# Calculated density of states near the Fermi level, maximum zone-centre phonon frequency without LO shift and Debye temperature of crystals that contain titanium

Below, 11 crystals that contain titanium are compared by their density of states near the Fermi level, maximum zone-centre phonon frequency without LO shift and Debye temperature, each calculated with PBE as implemented in VASP.

```
crystal	DOS within 0.2 eV of the Fermi level (states/eV per atom)	max. phonon at Γ, no LO shift (cm⁻¹)	elastic Debye temperature (K)
Ti4C3N (Pm-3m)	0.2	590	950.6
Ti3InN4 (Pm-3m)	0.5	609	716.0
TiNb2N3 (I4/mmm)	0.5	562	701.9
Hf2TiC3 (I4/mmm)	0.1	690	597.4
TiFeP (half-Heusler)	1.3	294	496.8
Ti4Si3Ge (P2/m)	0.5	379	460.7
Ti2AlCu (Pmmm)	1.0	331	435.0
TiAs (rock salt)	0.8	260	413.9
TiTaCo2 (P4/mmm)	0.9	271	364.5
CaTiTeO2 (P3m1)	0.2	550	322.7
TiTaGe2 (Amm2)	0.5	301	278.0
```

Broadly, crystals with a higher Debye temperature also tend to have a higher maximum zone-centre phonon frequency without LO shift. Not every crystal follows this pattern. Compare TiFeP and CaTiTeO2, whose Debye temperature values are 496.8 K and 322.7 K, respectively. Although the Debye temperature of TiFeP is higher, its maximum zone-centre phonon frequency without LO shift (294 cm⁻¹) is lower than that of CaTiTeO2 (550 cm⁻¹).